## Computed formation energy, mean nearest-neighbour distance and density across crystals of space group P4/mmm

Calculations with the unnamed code at the r2SCAN level have now been completed for 9 crystals of space group P4/mmm, and the table gives their formation energy, mean nearest-neighbour distance and density.

```
crystal    formation energy (eV/atom)  mean nearest-neighbour distance (Å)  density (g/cm³)
MgZn3O4                         -1.89                                2.119             6.14
La2AlBiO6                       -2.55                                2.121             7.18
Nb4CN3                          -1.01                                2.202             8.13
ZrNbPb2O6                       -2.40                                2.207             8.30
ZnGa                             0.12                                2.487             6.79
Al5Ni2Cu3                       -0.40                                2.506             5.92
VCu3                             0.06                                2.506             8.45
Ru3MoSi2                        -0.48                                2.518             9.65
Al7Ga                            0.02                                2.813             3.35
```

The highest formation energy in the table belongs to ZnGa, at 0.12 eV/atom, and the lowest to La2AlBiO6, at -2.55 eV/atom. In general, the mean nearest-neighbour distance is larger where the formation energy is higher, with some exceptions.

The trend does not hold for ZnGa and Ru3MoSi2. Although ZnGa has the higher formation energy (0.12 eV/atom against -0.48 eV/atom), its mean nearest-neighbour distance is smaller: 2.487 Å against 2.518 Å. Of the crystals listed, 3 contain oxygen. Their mean formation energy is -2.28 eV/atom, while the remaining ones average -0.28 eV/atom.